This table covers 11 point defects in crystals that contain nickel. Listed are defect formation energy, maximum shift of a host atom, outward shift of the neighbours and density of states near the Fermi level, calculated at the PBE level with the unnamed code.

| crystal | crystal structure | defect | defect formation energy (eV) | max. shift of a host atom (Å) | mean outward shift of neighbours (Å) | DOS within 0.4 eV of the Fermi level (states/eV per atom) |
|---|---|---|---|---|---|---|
| Co3NiSi8 | I4/mmm | Ni-on-Co antisite (site 1 of 2), cell of 24 atoms | 0.129 | 0.026 | 0.0 | 0.2 |
| Ni2B | I4/mcm | B vacancy, cell of 23 atoms | 0.352 | 0.037 | 0.0 | 0.8 |
| Ni4Si3Ge | Pm | Si-on-Ge antisite, cell of 32 atoms | -0.443 | 0.064 | 0.0 | 0.3 |
| NiPdSi | P-62m | Pd-on-Ni antisite, cell of 27 atoms | -0.004 | 0.081 | 0.1 | 0.2 |
| TiAlNi2 | Heusler | Al-on-Ni antisite, cell of 32 atoms | 0.871 | 0.084 | 0.1 | 0.7 |
| Co4NiSi10 | C2/m | Si vacancy (site 3 of 5), cell of 44 atoms | 2.062 | 0.138 | -0.1 | 0.3 |
| NiS | NiAs type | Ni vacancy, cell of 35 atoms | 0.011 | 0.195 | 0.0 | 0.8 |
| ZrNiRuSi2 | I-4m2 | Ru vacancy, cell of 24 atoms | 1.305 | 0.214 | -0.2 | 0.5 |
| YNi5 | P6/mmm | Y-on-Ni antisite (6-fold site), cell of 36 atoms | 3.333 | 0.221 | 0.1 | 1.0 |
| La2ZnNiSb4 | P-4m2 | Sb-on-Ni antisite, cell of 32 atoms | 2.236 | 0.317 | 0.3 | 0.4 |
| NiPd2IrGe2 | P2_1/m | Pd-on-Ge antisite (next to 3 Ir, 1 Ni and 5 Pd), cell of 24 atoms | 2.106 | 0.473 | 0.1 | 0.6 |

Of all entries, the Pd-on-Ge antisite in NiPd2IrGe2 shows the largest maximum shift of a host atom and the Ni-on-Co antisite in Co3NiSi8 the smallest: 0.473 Å against 0.026 Å. In most pairs of crystals, the one with the larger maximum shift of a host atom also has the higher defect formation energy. An exception: the Si-on-Ge antisite in Ni4Si3Ge has a maximum shift of a host atom of 0.064 Å against 0.026 Å for the Ni-on-Co antisite in Co3NiSi8, so the larger value, but a defect formation energy of -0.443 eV against 0.129 eV, which is lower. The defects carry no charge. Atoms removed or added are exchanged with the pure elements.